## Calculated band gap, minimum optical phonon frequency and volume per atom for crystals that contain selenium

We take 6 crystals that contain selenium and compare their band gap, minimum optical phonon frequency and volume per atom, calculated with PBE using GPAW. No calculation is needed for the mean atomic mass, since the formula fixes it.

```
crystal      structure  band gap (eV)  min. optical phonon at Γ (cm⁻¹)  mean atomic mass (u)  volume per atom (Å³)
Ag2Se     antifluorite            0.0                             38.9                 98.24                  22.3
AlPbAsSe        P4/mmm            0.0                           −104.2                 97.02                  24.4
NaBiSe2         P4/mmm            0.0                           −116.3                 97.48                  26.4
MnCdSe2           P3m1            0.1                             40.1                 81.32                  27.6
ZnHgTeSe          P3m1            0.0                             28.9                118.14                  29.9
HgCdSe2           P3m1            0.0                             27.1                117.74                  30.2
```

As the band gap goes up, the minimum optical phonon frequency mostly goes up with it. Looking at minimum optical phonon frequency, the range runs from −116.3 cm⁻¹ for NaBiSe2 up to 40.1 cm⁻¹ for MnCdSe2. Calculated with PBE, band gaps are usually smaller than what is measured. Keep in mind that PBE usually overestimates volumes a little. The densities are then a little too low. Negative values in the phonon column are how imaginary frequencies are listed. Any such value means the structure is unstable in this form.